Each row below is one of 10 crystals of four elements, with its density, maximum zone-centre phonon frequency without LO shift and minimum optical phonon frequency as calculated by UPET 0.3.1 using PET-MAD-S 1.6.

```
crystal             density (g/cm³)  max. phonon at Γ, no LO shift (cm⁻¹)  min. optical phonon at Γ (cm⁻¹)
Ti2NbVSi8 (C222)                4.7                                   434                            198.9
SrAlGeH (P3m1)                  4.0                                  1277                            123.3
CaGeCS (Pmm2)                   3.3                                   627                             88.1
Zn4CdSe2S3 (R3m)                4.7                                   333                             34.2
Mg2Zn3HgTe6 (P3m1)              5.3                                   291                             19.1
Sc3InB2N6 (C2)                  3.9                                   938                           −107.7
Sc2TaSbN4 (P-6m2)               7.9                                   679                           −110.1
LaSc2Ga3N6 (P3m1)               6.4                                   660                           −138.2
YScGaN3 (C2/m)                  5.7                                   743                           −168.1
SnBi2Te2S2 (I-4m2)              6.8                                   228                           −175.3
```

Crystals with a higher minimum optical phonon frequency tend to have a lower density, though not in every case. One exception is Ti2NbVSi8. Its minimum optical phonon frequency is higher than that of Sc3InB2N6 (198.9 cm⁻¹ against −107.7 cm⁻¹), yet its density is higher (4.7 g/cm³ against 3.9 g/cm³). Of all entries, CaGeCS has the lowest density and Sc2TaSbN4 the highest, at 3.3 g/cm³ and 7.9 g/cm³ respectively. Negative values in this phonon table are how the workflow reports imaginary frequencies. If one appears, the structure is not stable in the form given here.